**Densities of states near the Fermi level across crystals that contain germanium**

For 19 crystals that contain germanium the densities of states near the Fermi level were computed with rSCAN, using VASP 6.6.1, and the results are listed below. For the structures themselves, a relaxation with PBEsol was done first, and these calculations start from it. The mean atomic mass column comes from the chemical formula alone, not from the calculations.

```
crystal	DOS within 0.2 eV of the Fermi level (states/eV per atom)	mean atomic mass (u)
TaGe2Pb (P-4m2)	0.59	133.4
PtIr3Ge4 (Pm)	0.31	132.8
PdIrGe (P6_3/mmc)	0.51	123.8
PdPtGe2 (Pmc2_1)	0.26	111.7
Hf3Co3SiGe2 (P-62m)	0.51	98.4
LaRu2Ge2 (I4/mmm)	0.42	97.3
Sc2CdAuGe2 (Pmm2)	0.46	90.8
SrPd2Ge2 (I4/mmm)	0.53	89.1
TaNiSiGe (Pm)	0.39	85.1
Pd2SiGe (Pmc2_1)	0.27	78.4
VCo3Ni2SiGe2 (Pm)	0.83	57.6
CdGeN2 (R3m)	0.12	53.3
SiGe (I-4m2)	0.34	50.4
Co2Ni2Si3Ge (Pm)	0.31	49.0
SiGe2C (Pmm2)	0.14	46.3
Si3Ge2C (Imm2)	0.07	40.3
Si3GeSnC3 (Cm)	0.04	39.0
Si2GeC (P-4m2)	0.18	35.2
GeSiC2 (Pmm2)	0.24	31.2
```

Looking at the density of states near the Fermi level, the range runs from 0.04 states/eV per atom for Si3GeSnC3 up to 0.83 states/eV per atom for VCo3Ni2SiGe2. If you compare mean atomic masses and densities of states near the Fermi level, the crystals with the higher mean atomic masses mostly also have the higher densities of states near the Fermi level. An example that does not fit is PtIr3Ge4 against VCo3Ni2SiGe2: 132.8 u against 57.6 u in mean atomic mass, but 0.31 states/eV per atom against 0.83 states/eV per atom in density of states near the Fermi level, so the density of states near the Fermi level of PtIr3Ge4 is lower. Likewise, PdPtGe2 has a higher mean atomic mass than TaNiSiGe (111.7 u and 85.1 u), while the density of states near the Fermi level of PdPtGe2, 0.26 states/eV per atom, is lower than the 0.39 states/eV per atom found for TaNiSiGe.